This table gives the Young's modulus and linear thermal expansion coefficient at 300 K of 6 crystals that contain palladium, as obtained from PBEsol calculations carried out in VASP.

```
crystal    structure  Young's modulus (GPa)  linear thermal expansion at 300 K (×10⁻⁶/K)
VPd           P4/mmm                  277.6                                          9.4
PdPt3As8         R-3                  212.1                                          7.3
SrCaPd4P4       Cmmm                  143.2                                         14.7
In3Pd2         P-3m1                  120.3                                         13.9
LuPd       CsCl type                  111.4                                         12.6
BaPd            Cmcm                   39.2                                         15.9
```

Looking down the table, one sees that the Young's modulus mostly runs opposite to the linear thermal expansion coefficient at 300 K: crystals with a larger linear thermal expansion coefficient at 300 K usually have a lower Young's modulus. SrCaPd4P4 is an exception to this trend: its linear thermal expansion coefficient at 300 K is larger than that of LuPd (14.7 ×10⁻⁶/K against 12.6 ×10⁻⁶/K), yet its Young's modulus is higher (143.2 GPa against 111.4 GPa). The highest Young's modulus in the table belongs to VPd, with 277.6 GPa, and the lowest Young's modulus to BaPd, with 39.2 GPa.